## Volume per atom and maximum zone-centre phonon frequency without LO shift of crystals of space group Pmm2 that contain silicon

This table contains 11 crystals of space group Pmm2 that contain silicon. Their volume per atom and maximum zone-centre phonon frequency without LO shift were not taken from experiment but calculated with PET-OMat-S in UPET. Unlike the other columns, the mean atomic mass is determined by the composition alone and does not come from the calculations.

| crystal | volume per atom (Å³) | mean atomic mass (u) | max. phonon at Γ, no LO shift (cm⁻¹) |
|---|---|---|---|
| Zr2TiVSi4 | 16.134 | 49 | 380 |
| TiMoSi2 | 14.615 | 50 | 426 |
| Zr2TiNbSi4 | 16.776 | 54 | 369 |
| ZrTi2TaSi4 | 16.020 | 60 | 392 |
| ZrNb3Si4 | 16.653 | 60 | 387 |
| Zr3Hf2Ti3Si8 | 16.901 | 62 | 373 |
| Zr2TiTaSi4 | 17.029 | 65 | 387 |
| WMoSiC | 13.150 | 80 | 537 |
| Nb4Zn3In6Si3 | 18.199 | 84 | 290 |
| LaPt2SiGe | 19.124 | 126 | 323 |
| Si2Sn3Pb3 | 34.406 | 129 | 298 |

Among the listed crystals, the volume per atom of Si2Sn3Pb3 is largest and that of WMoSiC is smallest, with 34.406 Å³ and 13.150 Å³ respectively. Crystals with a larger volume per atom tend to have a lower maximum zone-centre phonon frequency without LO shift.

One deviation is found for Zr2TiTaSi4 and Zr2TiNbSi4. The volume per atom is 17.029 Å³ for Zr2TiTaSi4 and 16.776 Å³ for Zr2TiNbSi4, while the maximum zone-centre phonon frequency without LO shift is 387 cm⁻¹ and 369 cm⁻¹, so the maximum zone-centre phonon frequency without LO shift of Zr2TiTaSi4 is higher despite its larger volume per atom. When one element is exchanged for the next heavier member of its group, as in Zr2TiVSi4 16.134 Å³, Zr2TiNbSi4 16.776 Å³, Zr2TiTaSi4 17.029 Å³, the volume per atom rises each time.